### Results for point defects in crystals that contain zinc: change in volume per atom and distance to the site's neighbours

Each row gives the calculated change in volume per atom and distance to the site's neighbours for one of 10 point defects in crystals that contain zinc. The calculations used PET-OMat-S, run in UPET 0.3.1.

```
crystal     crystal structure                      defect  change in volume (%)  mean distance to neighbours (Å)
ZnHg2Te3                 Imm2                    16.7% Bi                  1.22                             2.81
MgZnO2                  P-4m2                    12.5% Au                  2.15                             2.31
ZnSiO3                    R32  Sb-doped, cell of 40 atoms                  4.04                             2.11
ZnCd3Se2S2                R3m                    12.5% Cl                  1.63                             2.84
ZnHgS2                    R3m  Sb-doped, cell of 28 atoms                  3.03                             2.68
MgZnCdO3                 P3m1  In-doped, cell of 24 atoms                  3.72                             2.22
Cu2ZnSnSe4              I-42m  Pd-doped, cell of 32 atoms                 −1.82                             2.48
MgZn5O6                    Cm  In-doped, cell of 36 atoms                  2.32                             2.11
ZnSnP2                  I-42d  Pb-doped, cell of 40 atoms                  0.57                             2.63
ZrZn2             cubic Laves  Mo-doped, cell of 24 atoms                 −2.37                             3.04
```

Where the distance to the site's neighbours is larger, the change in volume per atom is mostly smaller. The trend does not hold for ZnCd3Se2S2 with 12.5% Cl against Pd-doped Cu2ZnSnSe4. Although ZnCd3Se2S2 with 12.5% Cl has a larger distance to the site's neighbours, 2.84 Å compared with 2.48 Å, its change in volume per atom of 1.63 % is larger than the −1.82 % of Pd-doped Cu2ZnSnSe4. Dividing the table by whether the crystals contain oxygen gives 4 crystals with a mean distance to the site's neighbours of 2.19 Å and a remainder with a mean of 2.75 Å.